## A table of crystals that contain silver: density and mean nearest-neighbour distance

What follows is a set of 7 crystals that contain silver, with the density and mean nearest-neighbour distance of each worked out by calculation with PBE in VASP 6.6.1.

```
crystal     structure  density (g/cm³)  mean nearest-neighbour distance (Å)
Ag3AsSe4        I-42m             5.51                                 2.51
AgAuPdBi         R-3m            13.01                                 2.93
Cd3CoAgAu3       P4mm            12.52                                 2.88
CuAgBi2          Immm             9.86                                 2.76
CuAg3I4         P-43m             5.45                                 2.73
Ag3PS3            R3c             4.81                                 2.28
Ag2PbPBr         Cmmm             6.83                                 2.60
```

- No crystal in the table has a density above that of AgAuPdBi, which comes to 13.01 g/cm³, and none falls below that of Ag3PS3, at 4.81 g/cm³.
- As a loose trend, the mean nearest-neighbour distance is larger in those crystals whose density is higher.
- The trend is not without exceptions. The density of Ag3AsSe4 is higher than that of CuAg3I4, 5.51 g/cm³ compared with 5.45 g/cm³, but the mean nearest-neighbour distance of Ag3AsSe4 is smaller: 2.51 Å against 2.73 Å.